For 10 crystals that contain hafnium, the density, minimum direct gap and volume per atom were calculated with RPBE, using GPAW 26.7.0. The results are gathered in the table below. Unlike the other columns, the mean atomic mass does not come from the calculations but from the formula of each crystal.

| crystal | density (g/cm³) | minimum direct gap (eV) | mean atomic mass (u) | volume per atom (Å³) |
|---|---|---|---|---|
| HfTiO4 (I-4m2) | 6.0 | 2.5 | 48.39 | 13.336 |
| HfSi2GeO8 (Cmm2) | 6.1 | 2.3 | 36.27 | 9.917 |
| SrHfO3 (R3m) | 7.1 | 4.1 | 62.82 | 14.729 |
| HfSiC2 (P3m1) | 7.0 | 1.0 | 57.65 | 13.592 |
| HfPtSi (half-Heusler) | 11.5 | 2.1 | 133.89 | 19.296 |
| HfTiPb2O6 (I4/m) | 8.9 | 2.4 | 73.68 | 13.690 |
| ZrHf3O8 (P-4m2) | 9.0 | 4.3 | 62.89 | 11.665 |
| HfO2 (rutile) | 8.9 | 3.9 | 70.16 | 13.152 |
| HfO2 (P4_2/nmc) | 10.0 | 4.7 | 70.16 | 11.621 |
| HfSiO4 (F-43m) | 3.1 | 4.7 | 45.10 | 24.162 |

- Of all the crystals listed, HfPtSi has the highest density, at 11.5 g/cm³. The lowest density belongs to HfSiO4, at 3.1 g/cm³.
- Crystals with a higher density tend to have a higher mean atomic mass as well.
- The tendency is not without exceptions. Compare ZrHf3O8 with HfTiPb2O6: the density of ZrHf3O8, 9.0 g/cm³, is higher than the 8.9 g/cm³ of HfTiPb2O6, and yet the mean atomic mass of ZrHf3O8, 62.89 u, is lower than that of HfTiPb2O6, 73.68 u.
- Mean atomic mass in u, divided by volume per atom in Å³ and multiplied by 1.6605, gives the density in g/cm³. In other words, density is simply mass per atom over volume per atom.